We calculated the band gaps of 12 crystals of space group Cmm2 that contain oxygen. The method was PBE. The calculations ran in Quantum ESPRESSO 7.5. Unlike the other values, the mean atomic mass is fixed by the formula.

\begin{tabular}{lrr}
\hline
crystal & mean atomic mass (u) & band gap (eV) \\
\hline
SiGeSn2O8 & 39 & 1.18 \\
HfSi2PbO8 & 47 & 0.78 \\
HfTiV2O8 & 38 & 0.00 \\
Hf2GeSnO8 & 56 & 2.32 \\
Ti2Sn3O10 & 41 & 1.81 \\
TiTa2NbO8 & 53 & 0.00 \\
HfTiTa2O8 & 60 & 0.00 \\
Zr2HfTiO8 & 45 & 2.58 \\
HfSi2SnO8 & 40 & 2.45 \\
HfTiNb2O8 & 45 & 0.00 \\
Ti2NbVO8 & 31 & 0.00 \\
ZrHf2SiO8 & 50 & 2.65 \\
\hline
\end{tabular}

In this table the band gap and the mean atomic mass show no clear relation. Split the table into two groups. The 3 crystals that contain niobium have a mean band gap of 0.00 eV. The rest have a mean of 1.53 eV.